PBEsol calculations in GPAW supply the band gap and mean nearest-neighbour distance for the 6 films that contain sulfur of this table.

```
crystal          crystal structure                    film  band gap (eV)  mean nearest-neighbour distance (Å)
Ba2Ag2CS(11-20)              P-6m2                   8.5 Å            0.0                                2.490
HfSnS4(110)                   Imma                   5.1 Å            1.1                                2.402
GeS(11-20)                     R3m                  11.3 Å            0.7                                2.445
Nb2GeS(010)                   Imm2                   6.9 Å            0.0                                2.508
Te2S(0001)                       –  12 Å, S at the surface            0.0                                2.864
NaBiS2(11-20)                 R-3m                   6.0 Å            0.5                                2.758
```

In most cases, a crystal with a larger mean nearest-neighbour distance has a smaller band gap. One exception is NaBiS2(11-20). It has a larger mean nearest-neighbour distance than Ba2Ag2CS(11-20), 2.758 Å against 2.490 Å, but a larger band gap, 0.5 eV against 0.0 eV.